## Calculated ionisation energy and in-plane Young's modulus of sheets that contain gallium

Below, 6 sheets that contain gallium are compared by their ionisation energy and in-plane Young's modulus. Every entry is a calculated result, obtained with LDA in VASP 6.6.1.

```json
[
  {"crystal": "GaInTe2", "ionisation energy (eV)": 5.588, "in-plane Young's modulus (N/m)": 51.79},
  {"crystal": "GaInS2", "ionisation energy (eV)": 6.538, "in-plane Young's modulus (N/m)": 70.50},
  {"crystal": "GaSe", "ionisation energy (eV)": 6.039, "in-plane Young's modulus (N/m)": 75.94},
  {"crystal": "GaTe", "ionisation energy (eV)": 5.519, "in-plane Young's modulus (N/m)": 62.40},
  {"crystal": "GaN", "ionisation energy (eV)": 5.632, "in-plane Young's modulus (N/m)": 115.80},
  {"crystal": "GaInSe2", "ionisation energy (eV)": 6.132, "in-plane Young's modulus (N/m)": 61.80}
]
```

The in-plane Young's modulus ranges from 51.79 N/m for GaInTe2 to 115.80 N/m for GaN. Knowing the in-plane Young's modulus of a crystal in this table says little about its ionisation energy.